For 12 single layers, the table gives the band gap and ionisation energy as calculated with PBEsol+D3. The calculations were run in GPAW 26.7.0. Before these calculations, the structures had been relaxed with a different method, PBEsol.

| crystal | band gap (eV) | ionisation energy (eV) |
|---|---|---|
| As2Te3 | 0.75 | 4.5 |
| PbP | 0.67 | 5.2 |
| As2Se3 | 1.38 | 5.2 |
| InSbTe2Se | 0.56 | 5.3 |
| GeP | 1.69 | 5.5 |
| SiP | 1.76 | 5.6 |
| Al4Te2SeS | 1.60 | 5.6 |
| As2S3 | 1.94 | 5.8 |
| As2O3 | 4.14 | 6.1 |
| CaMg2I6 | 3.75 | 6.5 |
| CaMg2Br6 | 4.70 | 7.5 |
| CaMg2Cl6 | 5.55 | 8.4 |

The ionisation energy ranges from 4.5 eV for As2Te3 to 8.4 eV for CaMg2Cl6. The band gap mostly follows the ionisation energy, so that a higher ionisation energy tends to come with a larger band gap. This does not hold for InSbTe2Se and As2Te3. Although InSbTe2Se has the higher ionisation energy of the two (5.3 eV against 4.5 eV), its band gap is smaller, at 0.56 eV against 0.75 eV. Taken together, the 3 crystals in the table that contain calcium have a mean ionisation energy of 7.5 eV. For the other crystals, the mean is 5.4 eV.